Band gap, volume per atom and longitudinal speed of sound in crystals of three elements

The band gap, volume per atom and longitudinal speed of sound of 6 crystals of three elements were calculated with PBE0, using the unnamed plane-wave code, and are collected in the table.

| crystal | structure | band gap (eV) | volume per atom (Å³) | longitudinal speed of sound (km/s) |
|---|---|---|---|---|
| InSbF6 | R-3 | 5.5 | 17.9 | 1.92 |
| Hf3TiO8 | Immm | 5.1 | 12.0 | 6.78 |
| HfTiO4 | I4_1md | 4.8 | 11.4 | 7.30 |
| CaPbO3 | R-3 | 3.7 | 14.3 | 5.24 |
| TiNiGe | half-Heusler | 1.5 | 14.6 | 6.60 |
| ZrNiGe | half-Heusler | 1.5 | 16.6 | 6.11 |

The longitudinal speed of sound of HfTiO4, 7.30 km/s, is the highest longitudinal speed of sound in the set. At the other end lies InSbF6, with 1.92 km/s. For the majority of entries, a higher longitudinal speed of sound is accompanied by a smaller volume per atom. The tendency does not hold for TiNiGe relative to CaPbO3: with 6.60 km/s against 5.24 km/s, TiNiGe has the higher longitudinal speed of sound, but its volume per atom of 14.6 Å³ is larger than that of CaPbO3, 14.3 Å³. Averaged over the 3 crystals that contain titanium, the longitudinal speed of sound is 6.89 km/s. For the remaining crystals, the mean is 4.42 km/s.